**Computed values: minimum direct gap and mean nearest-neighbour distance of films with (11-20) faces that contain phosphorus**

Here we look at 16 films with (11-20) faces that contain phosphorus. For each one, the table gives the minimum direct gap and mean nearest-neighbour distance as calculated with PBE using Quantum ESPRESSO.

| crystal | crystal structure | film | minimum direct gap (eV) | mean nearest-neighbour distance (Å) |
|---|---|---|---|---|
| GaIn2SbP2(11-20) | P3m1 | 6.4 Å | 0.55 | 2.538 |
| In3AsPN(11-20) | P3m1 | 6.1 Å | 0.63 | 2.366 |
| Ga2PN(11-20) | P3m1 | 7.1 Å | 1.05 | 2.020 |
| InBP2(11-20) | R3m | 3.7 Å | 1.19 | 2.051 |
| B2PN(11-20) | R3m | 5.8 Å | 1.19 | 1.577 |
| Al2SbP(11-20) | R3m | 8.3 Å | 1.26 | 2.440 |
| AlIn2AsP2(11-20) | P3m1 | 8.3 Å | 1.39 | 2.474 |
| AlGa2B2P5(11-20) | R3m | 3.6 Å | 1.47 | 2.081 |
| BP(11-20) | wurtzite | 11.2 Å | 1.60 | 1.925 |
| Ga2AsP(11-20) | P3m1 | 7.9 Å | 1.76 | 2.378 |
| GaIn2As2P(11-20) | P3m1 | 4.2 Å | 1.77 | 2.481 |
| Hg2PBr(11-20) | R3m | 6.5 Å | 1.86 | 2.471 |
| GaInP2(11-20) | P3m1 | 4.0 Å | 2.00 | 2.365 |
| AlGa2In2P5(11-20) | R3m | 4.0 Å | 2.06 | 2.371 |
| Al2Ga3P5(11-20) | R3m | 3.9 Å | 2.14 | 2.304 |
| Al2PN(11-20) | P3m1 | 3.5 Å | 2.70 | 1.919 |

Among these crystals, Al2PN(11-20) has the largest minimum direct gap (2.70 eV). The smallest value, 0.55 eV, is found for GaIn2SbP2(11-20). Within this table, knowing the minimum direct gap of a crystal does not help to predict its mean nearest-neighbour distance in any clear way.